For 14 crystals of space group R3m, the effective hole mass, effective electron mass and minimum direct gap were calculated with WC, using SIESTA 5.4.2. The results are collected in the table that follows. The mean atomic mass in the table is not a result of the calculations. It follows directly from the chemical formula.

<table>
<tr><th>crystal</th><th>hole mass (mₑ)</th><th>electron mass (mₑ)</th><th>minimum direct gap (eV)</th><th>mean atomic mass (u)</th></tr>
<tr><td>ScZnInO4</td><td>0.84</td><td>0.257</td><td>1.8</td><td>41</td></tr>
<tr><td>BaTiO3</td><td>1.14</td><td>0.890</td><td>2.5</td><td>47</td></tr>
<tr><td>Zn5Se4S</td><td>0.27</td><td>0.113</td><td>1.4</td><td>67</td></tr>
<tr><td>RbClO3</td><td>2.75</td><td>1.156</td><td>4.6</td><td>34</td></tr>
<tr><td>B5Sb4As</td><td>0.21</td><td>0.300</td><td>0.9</td><td>62</td></tr>
<tr><td>MgPbS2</td><td>0.74</td><td>0.532</td><td>1.7</td><td>74</td></tr>
<tr><td>CdSnTeSe</td><td>0.31</td><td>0.439</td><td>0.9</td><td>109</td></tr>
<tr><td>CsClO3</td><td>2.57</td><td>1.404</td><td>4.7</td><td>43</td></tr>
<tr><td>Al7Sb2As2P3</td><td>0.26</td><td>0.342</td><td>0.7</td><td>48</td></tr>
<tr><td>Al5Sb4As</td><td>0.18</td><td>0.109</td><td>0.4</td><td>70</td></tr>
<tr><td>Zn3CdHgS5</td><td>0.35</td><td>0.120</td><td>0.8</td><td>67</td></tr>
<tr><td>YInN2</td><td>1.59</td><td>0.138</td><td>0.9</td><td>58</td></tr>
<tr><td>Zn3Cd2S5</td><td>0.44</td><td>0.153</td><td>1.5</td><td>58</td></tr>
<tr><td>SnPbSeS</td><td>0.50</td><td>0.363</td><td>1.2</td><td>109</td></tr>
</table>

The spread in effective hole mass is bounded by Al5Sb4As, at 0.18 mₑ, and RbClO3, at 2.75 mₑ. Broadly speaking, effective hole mass and minimum direct gap increase together in this table. The trend fails for YInN2 against Zn3Cd2S5: YInN2 leads in effective hole mass (1.59 mₑ against 0.44 mₑ), but its minimum direct gap is smaller (0.9 eV against 1.5 eV). Separating out the 4 crystals that contain oxygen gives an average effective hole mass of 1.82 mₑ for this group and 0.48 mₑ for all others. Calculations of this kind cannot show whether all of these crystals can actually be made, and some of them exist only on paper.